**Elastic constant C33, transverse speed of sound, elastic constant C44 and shear modulus of crystals that contain sulfur**

The following table brings together 9 crystals that contain sulfur, with elastic constant C33, transverse speed of sound, elastic constant C44 and shear modulus for each, as calculated with PET-OMAD-S in the program UPET.

```
crystal           C33 (GPa)  transverse speed of sound (km/s)  C44 (GPa)  shear modulus (GPa)
ScS (NiAs type)      169.16                               3.9      86.63                   55
CuBS2 (I-42d)        168.28                               3.9      78.93                   63
Ge4Se3S (P4/mmm)     166.69                               2.4      15.29                   32
NaMoSO (R3m)         161.76                               3.1      42.46                   50
Zn3BeS4 (P3m1)       161.27                               3.1      32.06                   37
Zn3Be2TeS4 (R3m)     147.29                               3.0      32.85                   37
In2S3 (R-3c)         107.84                               2.2      19.92                   24
In2TeS (R-3m)         68.05                               1.7      20.87                   18
In3SbS3 (R3c)         64.18                               1.9      16.72                   20
```

In3SbS3 has the lowest elastic constant C33 in the table (64.18 GPa), and ScS the highest (169.16 GPa). There is a general trend linking the two properties. Crystals whose transverse speed of sound is higher mostly have an elastic constant C33 that is higher too.

Not every crystal follows suit. Although Zn3BeS4 exceeds Ge4Se3S in transverse speed of sound, with 3.1 km/s against 2.4 km/s, its elastic constant C33 of 161.27 GPa is lower than that of Ge4Se3S, which is 166.69 GPa. Averaged over the 3 crystals that contain indium, the elastic constant C33 comes to 80.02 GPa. The remaining crystals average 162.41 GPa.